# Work function, density of states near the Fermi level and surface energy of films that contain molybdenum

The table lists the work function, density of states near the Fermi level and surface energy of 9 films that contain molybdenum, calculated with PBE in VASP 6.6.1.

| crystal | crystal structure | film | work function (eV) | DOS within 0.2 eV of the Fermi level (states/eV per atom) | surface energy (J/m²) |
|---|---|---|---|---|---|
| TiMo5(100) | P2/m | 11.0 Å | 3.817 | 0.927 | 3.145 |
| Ta2Mo3(010) | Fmmm | 6.9 Å | 4.727 | 1.025 | 2.680 |
| VMo4(010) | Fmmm | 8.9 Å | 4.577 | 0.952 | 2.795 |
| MoN(11-20) | WC type | 8.5 Å | 4.333 | 0.631 | 1.830 |
| W3Mo(010) | Cmmm | 4.5 Å | 4.534 | 0.942 | 2.975 |
| TiCo2MoSi2(100) | Pmn2_1 | 7.2 Å | 4.528 | 0.979 | 2.886 |
| NbMo(110) | CsCl type | 9.1 Å | 4.398 | 0.886 | 2.538 |
| NiMoP2(10-10) | P6_3/mmc | 5.8 Å | 4.821 | 0.639 | 1.630 |
| NbMoAs4(100) | C2/m | 16.8 Å | 4.657 | 0.480 | 0.193 |

Crystals with a higher density of states near the Fermi level mostly also have a higher surface energy. This does not hold for Ta2Mo3(010) and TiMo5(100): Ta2Mo3(010) has the higher density of states near the Fermi level of the two, 1.025 states/eV per atom compared with 0.927 states/eV per atom, while its surface energy of 2.680 J/m² is lower than the 3.145 J/m² of TiMo5(100). Of all crystals in the table, TiMo5(100) has the highest surface energy, at 3.145 J/m². NbMoAs4(100) has the lowest, at 0.193 J/m².